### Calculated surface energy and minimum direct gap of films with (010) faces

The following table gives the surface energy and minimum direct gap of 18 films with (010) faces, as calculated in GPAW 26.7.0 with PBE.

<table>
<tr><th>crystal</th><th>crystal structure</th><th>film</th><th>surface energy (J/m²)</th><th>minimum direct gap (eV)</th></tr>
<tr><td>ScAl2GaN4(010)</td><td>Cm</td><td>8.1 Å</td><td>1.7</td><td>2.20</td></tr>
<tr><td>YAl3N4(010)</td><td>Cm</td><td>6.6 Å</td><td>1.2</td><td>2.08</td></tr>
<tr><td>ZrHfO4(010)</td><td>Pc</td><td>10.6 Å</td><td>1.1</td><td>3.97</td></tr>
<tr><td>MgZn2CdO4(010)</td><td>Cm</td><td>5.1 Å</td><td>1.1</td><td>1.48</td></tr>
<tr><td>HfSnO4(010)</td><td>P2_1/m</td><td>7.0 Å</td><td>1.0</td><td>2.91</td></tr>
<tr><td>ZrHfSe4(010)</td><td>P2_1/m</td><td>5.9 Å</td><td>0.8</td><td>0.61</td></tr>
<tr><td>ZrGeO4(010)</td><td>Cmmm</td><td>6.8 Å</td><td>0.8</td><td>1.81</td></tr>
<tr><td>Ga3In2P5(010)</td><td>Cm</td><td>6.0 Å</td><td>0.7</td><td>0.92</td></tr>
<tr><td>Si3Ge3Sn2C2(010)</td><td>Cm</td><td>3.8 Å</td><td>0.6</td><td>1.11</td></tr>
<tr><td>Al2GaSbAs2(010)</td><td>Cm</td><td>4.2 Å</td><td>0.5</td><td>1.72</td></tr>
<tr><td>HfTiO4(010)</td><td>P2_1/m</td><td>3.6 Å</td><td>0.4</td><td>3.95</td></tr>
<tr><td>SiGeO4(010)</td><td>Cc</td><td>4.4 Å</td><td>0.4</td><td>4.24</td></tr>
<tr><td>In5As2P3(010)</td><td>Cm</td><td>4.3 Å</td><td>0.4</td><td>1.71</td></tr>
<tr><td>TiO2(010)</td><td>Pnma</td><td>7.5 Å</td><td>0.4</td><td>3.30</td></tr>
<tr><td>Zn2CdSe3(010)</td><td>Imm2</td><td>12.5 Å</td><td>0.3</td><td>1.36</td></tr>
<tr><td>Mg4Te3Se(010)</td><td>Cm</td><td>11.3 Å</td><td>0.3</td><td>2.48</td></tr>
<tr><td>RbAuBr3(010)</td><td>C2/m</td><td>7.5 Å</td><td>0.1</td><td>1.24</td></tr>
<tr><td>CoAuSe2C2(010)</td><td>Pc</td><td>5.6 Å</td><td>0.1</td><td>0.39</td></tr>
</table>

There is no clear connection between the surface energy and the minimum direct gap of these crystals. Of the crystals in the table, 7 contain oxygen. Their mean minimum direct gap is 3.09 eV, while the remaining crystals average 1.44 eV. The largest minimum direct gap in the table belongs to SiGeO4(010) (4.24 eV), and the smallest belongs to CoAuSe2C2(010) (0.39 eV).